**Screening of crystals that contain vanadium: bulk modulus, elastic constant C11, longitudinal speed of sound and formation energy**

Calculations with PET-MAD-S 1.6 in UPET 0.3.1 provided the bulk modulus, elastic constant C11, longitudinal speed of sound and formation energy of 9 crystals that contain vanadium, which are presented in the following table.

```
crystal,structure,bulk modulus (GPa),C11 (GPa),longitudinal speed of sound (km/s),formation energy (eV/atom)
VAu3,P4/mmm,135.3,207.4,3.3,-0.0070
TiVGe2,R-3m,109.4,190.6,5.6,-0.2441
V2SeS,P-6m2,136.9,210.1,6.5,-0.7932
TaVCN,P4/mmm,289.3,466.7,6.6,-0.8876
TiVC,R3m,164.7,332.2,6.7,-0.6624
TaNb4VN6,P-62m,269.3,515.0,7.8,-1.3514
Zr2VCN2,P3m1,230.6,417.6,8.0,-1.4458
Nb2V2CN3,P3m1,287.1,521.2,8.8,-0.9714
Sc2VN3,P-3m1,244.1,466.4,9.7,-1.8798
```

Of all entries, VAu3 has the highest formation energy and Sc2VN3 the lowest formation energy, at -0.0070 eV/atom and -1.8798 eV/atom respectively. An inverse relation between longitudinal speed of sound and formation energy is apparent. Crystals whose longitudinal speed of sound is higher generally have a lower formation energy, though not in every case. An exception is TiVC. Its longitudinal speed of sound (6.7 km/s) is higher than that of V2SeS (6.5 km/s), yet its formation energy, -0.6624 eV/atom, is higher than the -0.7932 eV/atom of V2SeS. Taking separately the 5 crystals that contain nitrogen, one finds a mean formation energy of -1.3072 eV/atom for them and of -0.4267 eV/atom for the rest.